The values of densities of states near the Fermi level in this table are calculated, not measured. They come from LDA runs in GPAW for 6 crystals of four elements. The crystal structures had been relaxed with PBEsol before these calculations. The mean atomic mass is not a calculated result. It follows from the formula.

```
crystal	structure	mean atomic mass (u)	DOS within 0.2 eV of the Fermi level (states/eV per atom)
Ba2VAsN4	P4mm	57	0.181
HfTi2TaSi4	Pmmm	71	0.549
Fe2RuBiO6	R3	52	0.570
TiCo2IrSi4	Pm	59	0.701
Ti2NbNi2Si3	Pm	49	0.862
FeCoNi2B2	Fmm2	42	1.064
```

Sorting by density of states near the Fermi level roughly sorts by mean atomic mass in the opposite direction. The match is not exact. HfTi2TaSi4 has a higher density of states near the Fermi level than Ba2VAsN4, at 0.549 states/eV per atom against 0.181 states/eV per atom. Yet its mean atomic mass is higher, at 71 u against 57 u.